### Crystals that contain molybdenum: densities of states near the Fermi level

For 7 crystals that contain molybdenum, densities of states near the Fermi level were calculated with LDA+SOC, using GPAW 26.7.0. The table gives the results. Structures come from an earlier relaxation with PBE. The formula alone gives the mean atomic mass. It is not an output of the calculations.

| crystal | structure | mean atomic mass (u) | DOS within 0.2 eV of the Fermi level (states/eV per atom) |
|---|---|---|---|
| ZrHfMo4 | F-43m | 108.92 | 0.56 |
| Ta2Co3Mo3 | Amm2 | 103.32 | 1.29 |
| TaReMo2P4 | Pmm2 | 85.37 | 0.39 |
| TaWMo2P4 | Pmm2 | 85.07 | 0.39 |
| HfMo2SiC2 | P3m1 | 70.42 | 0.78 |
| MoP | WC type | 63.46 | 0.41 |
| MoN | WC type | 54.98 | 0.57 |

Averaged over the 3 crystals that contain phosphorus, the density of states near the Fermi level comes to 0.40 states/eV per atom. Over the others it comes to 0.80 states/eV per atom. Across these crystals, density of states near the Fermi level does not follow mean atomic mass in any clear way.